Change in volume per atom and distance to the site's neighbours for a set of point defects in crystals that contain cobalt

The table lists 19 point defects in crystals that contain cobalt with their change in volume per atom and distance to the site's neighbours, all calculated with PBEsol in GPAW 26.7.0.

| crystal | crystal structure | defect | change in volume (%) | mean distance to neighbours (Å) |
|---|---|---|---|---|
| Al5Co2NiCu2 | P4mm | 20% Si | -1.24 | 2.616 |
| NbCo2 | cubic Laves | W-doped, cell of 24 atoms | -0.55 | 2.762 |
| CoPtO2 | R-3m | 12.5% N | -0.44 | 1.876 |
| Co8Si7Ge | R3 | Fe-doped, cell of 32 atoms | 0.13 | 2.532 |
| Co2C | Pnnm | 25% N, +3.6% biaxial strain in the (001) plane | 0.13 | 1.888 |
| Al7Co | P-6m2 | Cu-doped, cell of 32 atoms | 0.28 | 2.486 |
| Zn2Co3O8 | P6_3mc | Mg-doped, cell of 26 atoms | 0.41 | 1.933 |
| TaCo2Ru | P4/mmm | 25% Pd | 0.42 | 2.632 |
| Co4Si3Ge | R3 | Cu-doped, cell of 32 atoms | 0.86 | 2.573 |
| V3Co | Pm-3n | 12.5% Ga | 1.11 | 2.621 |
| Co3Ni4Pt | P4/mmm | 25% Cu | 1.14 | 2.576 |
| Ti4Co7Ge6 | Im-3m | Cu-doped, cell of 34 atoms | 1.25 | 2.422 |
| CoSi | P2_13 | 12.5% Al | 1.31 | 2.553 |
| Fe5Co4Pd | P4/mmm | 25% Ru | 1.50 | 2.561 |
| La2In8Co | P4/mmm | 12.5% Pb | 1.61 | 3.341 |
| CaCo2As2 | I4/mmm | 25% Cu | 1.96 | 2.379 |
| CoNiSi2Ge2 | R3m | Al-doped, cell of 24 atoms | 4.68 | 2.540 |
| Fe5Co2Ni2Pt | P4mm | 20% Au | 5.20 | 2.711 |
| LiCo6P4 | P-6m2 | 25% Te | 9.39 | 2.456 |

The distances to the site's neighbours do not follow the changes in volume per atom in any clear way in these data. The distance to the site's neighbours ranges from 1.876 Å for CoPtO2 with 12.5% N up to 3.341 Å for La2In8Co with 12.5% Pb.